Each row is one of 13 films with (100) faces. The columns hold mean nearest-neighbour distance, work function and surface energy. The values come from PBE calculations run in Quantum ESPRESSO.

\begin{tabular}{lrrrrr}
\hline
crystal & crystal structure & film & mean nearest-neighbour distance (Å) & work function (eV) & surface energy (J/m²) \\
\hline
TiNiSi(100) & Pnma & 12.3 Å & 2.387 & 4.69 & 2.664 \\
Fe2Ru(100) & Fmmm & 7.2 Å & 2.422 & 4.05 & 2.533 \\
Zr2Ti2NbN5(100) & C2/m & 13.6 Å & 2.101 & 4.13 & 2.504 \\
ScNi2Si2(100) & I4/mmm & 5.7 Å & 2.355 & 4.40 & 1.891 \\
Zr2HfN3(100) & C2/m & 13.7 Å & 2.222 & 2.35 & 1.380 \\
Hf3TiNb2N6(100) & C2/m & 13.4 Å & 2.176 & 2.56 & 1.292 \\
TiAu3(100) & I4/mmm & 8.5 Å & 2.778 & 4.71 & 1.170 \\
LaPd2As2(100) & I4/mmm & 6.5 Å & 2.650 & 3.89 & 1.008 \\
Sr4Sb2O(100) & I4/mmm & 12.5 Å & 2.852 & 2.97 & 0.734 \\
CaAg2P2(100) & I4/mmm & 8.4 Å & 2.554 & 3.67 & 0.707 \\
Pd2PbAs2(100) & P4/nmm & 6.6 Å & 2.596 & 4.34 & 0.544 \\
Ge3SnPb2(100) & I-4m2 & 6.7 Å & 2.772 & 4.57 & 0.497 \\
KIn4(100) & I4/mmm & 7.4 Å & 3.173 & 3.52 & 0.398 \\
\hline
\end{tabular}

The mean nearest-neighbour distance ranges from 2.101 Å for Zr2Ti2NbN5(100) to 3.173 Å for KIn4(100). Where the mean nearest-neighbour distance is larger, the surface energy is usually lower. Fe2Ru(100) and Hf3TiNb2N6(100) run against this tendency. The mean nearest-neighbour distance of Fe2Ru(100) is larger, at 2.422 Å against 2.176 Å. Yet its surface energy is higher, at 2.533 J/m² against 1.292 J/m².